The table below lists the densities of 7 crystals of space group P6/mmm that contain fluorine, as calculated with PBE in VASP. The mean atomic mass is included for reference. It is derived from the composition, not calculated.

```
crystal	density (g/cm³)	mean atomic mass (u)
Hf5F	12.0	151.9
Nb2Sb3F	6.6	95.0
MgTlF4	6.1	50.8
V3Se4F	5.6	61.0
Ga2F	5.3	52.8
Zn2F	5.3	49.9
MgCdF4	5.1	35.5
```

With 12.0 g/cm³, Hf5F shows the highest density of the set, while MgCdF4, with 5.1 g/cm³, shows the lowest. Crystals with a higher mean atomic mass tend, on the whole, to have a higher density as well. One departure from this pattern concerns V3Se4F and MgTlF4. The mean atomic mass of V3Se4F is higher (61.0 u against 50.8 u), while its density is lower (5.6 g/cm³ against 6.1 g/cm³). Although its atoms are heavier, V3Se4F is the less dense of the two, because they take up more room: a volume per atom of 17.96 Å³ against 13.89 Å³ for MgTlF4.